# Calculated volumes per atom for crystals that contain carbon

Volumes per atom were calculated for 9 crystals that contain carbon with PBEsol in VASP and are collected below. Mean atomic mass is not a calculated result. It follows from the formula.

```
crystal,structure,mean atomic mass (u),volume per atom (Å³)
Sn3C5,P-43m,52.0,12.79
CaC2,P4_2/mnm,21.4,16.83
HfNbAlC,P-3m1,77.6,15.28
Ta2CS,Amm2,101.5,14.21
Ti2Si3C5,P3m1,24.0,11.33
Ge3C,P6_3mc,57.5,16.98
Si5Ge2SnC2,R3m,42.8,17.12
Si7C5,Cm,21.4,12.42
Si8Ge5C3,Cm,39.0,16.77
```

- The largest volume per atom belongs to Si5Ge2SnC2 (17.12 Å³) and the smallest to Ti2Si3C5 (11.33 Å³).
- Mean atomic mass versus volume per atom: no discernible pattern.
- The 3 crystals that contain germanium average 16.96 Å³ in volume per atom. The others average 13.81 Å³.